Table of Debye temperature, formation energy and shear modulus for crystals that contain indium

The table lists the Debye temperature, formation energy and shear modulus of 10 crystals that contain indium, calculated with SevenNet-0 in SevenNet.

```
crystal             elastic Debye temperature (K)  formation energy (eV/atom)  shear modulus (GPa)
Ga3InSb4 (Pm-3m)                              193                        0.02                 19.2
MnInNi2 (P4_2/mmc)                            246                       -0.07                 26.3
Ga3InSb4 (Amm2)                               173                       -0.13                 14.2
AlGaIn3P5 (C222_1)                            304                       -0.33                 28.7
AlInB2N4 (P3m1)                               446                       -0.42                 37.9
AlGaInN3 (Cc)                                 550                       -0.62                 82.8
Sc2Al3In2N7 (R3m)                             581                       -0.90                 81.9
YAlInN3 (Cm)                                  420                       -0.91                 48.7
Al3InO6 (Pc)                                  687                       -2.57                 98.3
ScInSi2O7 (C2/m)                              563                       -2.75                 61.3
```

Across the table, a higher formation energy generally occurs with a lower Debye temperature. AlGaInN3 runs against this trend: its formation energy is higher than that of YAlInN3 (-0.62 eV/atom against -0.91 eV/atom), yet its Debye temperature is higher (550 K against 420 K). The highest formation energy in the table belongs to Ga3InSb4 (Pm-3m) (0.02 eV/atom), the lowest formation energy to ScInSi2O7 (-2.75 eV/atom).